## Density of states near the Fermi level, substitution energy and maximum atomic spin moment for a set of nickel-doped crystals

Shown below are 10 nickel-doped crystals with their density of states near the Fermi level, substitution energy and maximum atomic spin moment. All values were calculated with PBEsol using the unnamed code.

```
crystal,crystal structure,defect,DOS within 0.4 eV of the Fermi level (states/eV per atom),substitution energy (eV),max. spin moment of an atom (μB)
MnPt3,Cu3Au type,"Ni-doped, cell of 32 atoms",0.89,0.32,3.8
MnPt8,I4/mmm,"Ni-doped, cell of 27 atoms",1.17,0.07,3.6
Fe11Si5,Pm-3m,"Ni-doped, cell of 32 atoms",0.74,0.02,2.6
CoRh,WC type,"Ni-doped, cell of 36 atoms",1.23,-0.03,1.9
TiN,rock salt,"Ni-doped, cell of 32 atoms",0.45,5.03,1.0
Co2B,I4/mcm,"Ni-doped, cell of 24 atoms",1.04,0.04,1.0
TaAlCo2,Heusler,"Ni-doped, cell of 32 atoms",0.60,0.15,1.0
TiAlCo2,Heusler,"Ni-doped, cell of 32 atoms",0.62,0.12,0.7
CuRh2Si,Heusler,"Ni-doped, cell of 32 atoms",0.55,0.31,0.4
TiCo3,Cu3Au type,"Ni-doped, cell of 32 atoms",1.34,-0.25,0.3
```

Crystals with a higher density of states near the Fermi level tend to have a lower substitution energy. Ni-doped MnPt3 and Ni-doped TaAlCo2 go against this tendency. The density of states near the Fermi level of Ni-doped MnPt3 is higher (0.89 states/eV per atom against 0.60 states/eV per atom), while its substitution energy is higher: 0.32 eV against 0.15 eV. Ni-doped MnPt8 and Ni-doped Fe11Si5 also go against the trend. Ni-doped MnPt8 has the higher density of states near the Fermi level of the two, 1.17 states/eV per atom against 0.74 states/eV per atom, and still its substitution energy is higher, with 0.07 eV for Ni-doped MnPt8 and 0.02 eV for Ni-doped Fe11Si5. Of the crystals listed, 3 contain titanium. Their mean substitution energy is 1.63 eV, while that of the others is 0.13 eV. Among these crystals, the substitution energy is highest for Ni-doped TiN and lowest for Ni-doped TiCo3, at 5.03 eV and -0.25 eV respectively. Defect energies here are for neutral defects, with atoms exchanged with the pure elements.